Listed here are 6 point defects in crystals that contain niobium with their distance to the site's neighbours, maximum atomic spin moment and change in volume per atom, calculated at the r2SCAN level using VASP 6.6.1.

```
crystal    crystal structure                      defect  mean distance to neighbours (Å)  max. spin moment of an atom (μB)  change in volume (%)
Ba2NbFeO6             P4/mmm                    8.33% Cl                            2.623                              3.85                10.443
NbCrO4                 I-4m2                       25% N                            1.955                              2.21                 0.709
KNbO3                    R3m  Ru-doped, cell of 35 atoms                            1.898                              1.88                -1.646
NbCu3Se4               P-43m  Mo-doped, cell of 32 atoms                            2.417                              0.71                -0.421
NbAlO4                  C2/m  Hf-doped, cell of 36 atoms                            2.059                              0.62                 1.022
NbInO4                  P2/c  Ti-doped, cell of 24 atoms                            1.985                              0.15                -0.584
```

The distance to the site's neighbours is largest for Ba2NbFeO6 with 8.33% Cl and smallest for Ru-doped KNbO3, with values of 2.623 Å and 1.898 Å. A larger change in volume per atom usually goes together with a larger distance to the site's neighbours in this table. NbCrO4 with 25% N does not fit this tendency: its change in volume per atom is larger than that of Mo-doped NbCu3Se4 (0.709 % against -0.421 %), yet its distance to the site's neighbours is smaller (1.955 Å against 2.417 Å).